The rows hold 13 films with (010) faces. Their electron affinity, minimum direct gap and ionisation energy are calculated values, obtained with PBEsol in VASP 6.6.1.

\begin{tabular}{lrrrrr}
\hline
crystal & crystal structure & film & electron affinity (eV) & minimum direct gap (eV) & ionisation energy (eV) \\
\hline
MgCd2C3N6(010) & C2/m & 5.2 Å & 2.80 & 2.379 & 5.08 \\
TaNbO5(010) & Cm & 9.6 Å & 4.10 & 2.193 & 6.19 \\
SrSiN2(010) & P2\_1/c & 10.9 Å & 1.57 & 2.184 & 3.67 \\
SiGe3Sn2(010) & Cm & 4.2 Å, H-capped & 3.18 & 1.945 & 4.91 \\
Na2ZnSnO4(010) & C2/m & 6.3 Å & 3.79 & 1.412 & 5.05 \\
Ga2AsN(010) & Cm & 16.0 Å & 4.15 & 1.111 & 5.16 \\
AlGa2In2As5(010) & Cm & 8.2 Å & 3.97 & 1.092 & 5.06 \\
Pb4Te2SeS(010) & C2/m & 8.8 Å & 3.78 & 1.020 & 4.73 \\
Al3SbPN(010) & Cm & 7.3 Å & 4.04 & 0.987 & 5.02 \\
AlGaPN(010) & Cm & 8.7 Å & 4.01 & 0.813 & 4.83 \\
GePbSeS(010) & Pmn2\_1 & 11.5 Å & 2.98 & 0.771 & 3.59 \\
AlIn2SbAs2(010) & Imm2 & 8.7 Å & 4.03 & 0.718 & 4.70 \\
CaLiN(010) & Pnma & 5.4 Å & 2.70 & 0.606 & 3.29 \\
\hline
\end{tabular}

- The highest ionisation energy belongs to TaNbO5(010) (6.19 eV), and the lowest ionisation energy to CaLiN(010) (3.29 eV).
- Sort the rows by ionisation energy, and the minimum direct gap mostly rises along with it.
- Al3SbPN(010) and SrSiN2(010) go against this. Al3SbPN(010) has the higher ionisation energy (5.02 eV against 3.67 eV) but the smaller minimum direct gap (0.987 eV against 2.184 eV).
- Compare also AlGa2In2As5(010) and SiGe3Sn2(010). AlGa2In2As5(010) has the higher ionisation energy: 5.06 eV, while SiGe3Sn2(010) has 4.91 eV. Its minimum direct gap is nevertheless smaller: 1.092 eV, while SiGe3Sn2(010) has 1.945 eV.
- In ionisation energy, MgCd2C3N6(010) and AlGa2In2As5(010) are close, at 5.08 eV and 5.06 eV. In minimum direct gap they are far apart, at 2.379 eV and 1.092 eV.